**Table of band gaps: crystals of space group I-4 that contain phosphorus**

The table gives band gaps for 18 crystals of space group I-4 that contain phosphorus, calculated with r2SCAN in GPAW 26.7.0. Before these calculations, each structure was relaxed using PBEsol. The column of mean atomic mass needs no calculation, only the formula.

\begin{tabular}{lrr}
\hline
crystal & band gap (eV) & mean atomic mass (u) \\
\hline
LiZnPS4 & 3.0 & 33.1 \\
Ga4InAs4P & 1.1 & 72.4 \\
Ga4InAsP4 & 1.9 & 59.3 \\
LaPS4 & 1.8 & 49.7 \\
Li8PH2N & 1.9 & 8.5 \\
BPO4 & 8.2 & 17.6 \\
Ga4SbAsP2 & 1.2 & 67.2 \\
Al4SbAs2P & 1.4 & 51.3 \\
YPS4 & 1.8 & 41.4 \\
Al4GaP5 & 1.9 & 33.3 \\
Ga4InP5 & 1.9 & 54.9 \\
BPS4 & 2.6 & 28.3 \\
Al4GaAs4P & 1.8 & 50.8 \\
InPS4 & 2.8 & 45.7 \\
BPSe4 & 1.3 & 59.6 \\
Cd2GeSnP4 & 1.1 & 67.5 \\
In4SbAs2P & 0.2 & 95.2 \\
Al4GaAsP4 & 1.9 & 37.6 \\
\hline
\end{tabular}

A larger band gap tends to go with a lower mean atomic mass, though not in every case. Not every pair follows the tendency. Ga4InAsP4 has a larger band gap than LaPS4 (1.9 eV and 1.8 eV), but its mean atomic mass is higher (59.3 u and 49.7 u).